# Calculated distance to the site's neighbours and substitution energy across selenium-doped crystals that contain phosphorus

The table lists 8 selenium-doped crystals that contain phosphorus. For each one it gives the distance to the site's neighbours and substitution energy. All values were calculated with MACE-MPA-0+D3(BJ) in MACE.

| crystal | crystal structure | defect | mean distance to neighbours (Å) | substitution energy (eV) |
|---|---|---|---|---|
| As5P | Aem2 | Se-doped, cell of 36 atoms | 2.565 | −0.13 |
| AlGa4InAs2P4 | Cm | Se-doped, cell of 36 atoms | 2.564 | −0.15 |
| AlGa2AsP2 | P3m1 | Se-doped, cell of 24 atoms | 2.518 | −0.31 |
| GeP | – | Se-doped, sheet, cell of 36 atoms | 2.526 | −0.48 |
| Al2In2AsP3 | Pm | Se-doped, cell of 32 atoms | 2.627 | −0.58 |
| Al2AsP | R3m | Se-doped, cell of 52 atoms | 2.523 | −0.70 |
| Al2In4Sb5P | P3m1 | Se-doped, cell of 36 atoms | 2.697 | −0.84 |
| Ga4SbAsP2 | P3m1 | Se-doped, cell of 32 atoms | 2.560 | −0.93 |

Knowing the distance to the site's neighbours of a crystal in this table tells you little about its substitution energy.

Two points about the defects. They are neutral, and their energies are for atoms exchanged with the pure elements.